The table below lists the formation energy and elastic constant C44 of 7 crystals of space group P4mm, calculated with MACE-MPA-0 in MACE.

| crystal | formation energy (eV/atom) | C44 (GPa) |
|---|---|---|
| Mn3Co3Ni4 | 0.0153 | 127.73 |
| Fe2Co3Pt3 | -0.1166 | 121.55 |
| Al2CoAg | -0.1194 | 78.35 |
| Fe2Pd3Pt3 | -0.1595 | 116.10 |
| TiTaNbNi9 | -0.2675 | 81.25 |
| Ta4PBr | -0.2994 | 17.65 |
| Na2TaNbO6 | -2.6820 | 45.24 |

Reading down the formation energy column, the highest value is that of Mn3Co3Ni4, 0.0153 eV/atom, and the lowest value is that of Na2TaNbO6, -2.6820 eV/atom. In general, the higher the formation energy, the higher the elastic constant C44, although the trend is not strict. The trend does not hold for every pair. Al2CoAg has the higher formation energy (-0.1194 eV/atom against -0.1595 eV/atom), yet its elastic constant C44 is lower than that of Fe2Pd3Pt3 (78.35 GPa against 116.10 GPa). The mean formation energy is -1.0830 eV/atom over the 3 crystals that contain tantalum and -0.0950 eV/atom over the rest.